For 9 crystals of space group R3, the table gives the Young's modulus and bulk modulus. These values come from calculations with SevenNet-0, carried out in SevenNet. The mean atomic mass is not a calculated result. It follows directly from the formula.

```json
[
  {"crystal": "GaAuSn2O6", "Young's modulus (GPa)": 79.26, "bulk modulus (GPa)": 133, "mean atomic mass (u)": 60.01},
  {"crystal": "NaNb2AgO6", "Young's modulus (GPa)": 83.31, "bulk modulus (GPa)": 107, "mean atomic mass (u)": 41.27},
  {"crystal": "TiFe2BiO6", "Young's modulus (GPa)": 101.90, "bulk modulus (GPa)": 112, "mean atomic mass (u)": 46.45},
  {"crystal": "Ti2MnCdO6", "Young's modulus (GPa)": 124.69, "bulk modulus (GPa)": 148, "mean atomic mass (u)": 35.91},
  {"crystal": "GaCuSn2O6", "Young's modulus (GPa)": 131.65, "bulk modulus (GPa)": 143, "mean atomic mass (u)": 46.67},
  {"crystal": "LaYSc2O6", "Young's modulus (GPa)": 141.72, "bulk modulus (GPa)": 116, "mean atomic mass (u)": 41.37},
  {"crystal": "Li2NbOsO6", "Young's modulus (GPa)": 163.48, "bulk modulus (GPa)": 115, "mean atomic mass (u)": 39.30},
  {"crystal": "TiAl2BiO6", "Young's modulus (GPa)": 177.02, "bulk modulus (GPa)": 152, "mean atomic mass (u)": 40.68},
  {"crystal": "TiAl3O6", "Young's modulus (GPa)": 243.99, "bulk modulus (GPa)": 198, "mean atomic mass (u)": 22.48}
]
```

The mean atomic mass and the Young's modulus tend to run against each other. Where the mean atomic mass is higher, the Young's modulus is mostly lower. GaCuSn2O6 does not fit this tendency: its mean atomic mass is higher than that of NaNb2AgO6 (46.67 u against 41.27 u), yet its Young's modulus is higher (131.65 GPa against 83.31 GPa). The Young's modulus spans from 79.26 GPa for GaAuSn2O6 up to 243.99 GPa for TiAl3O6.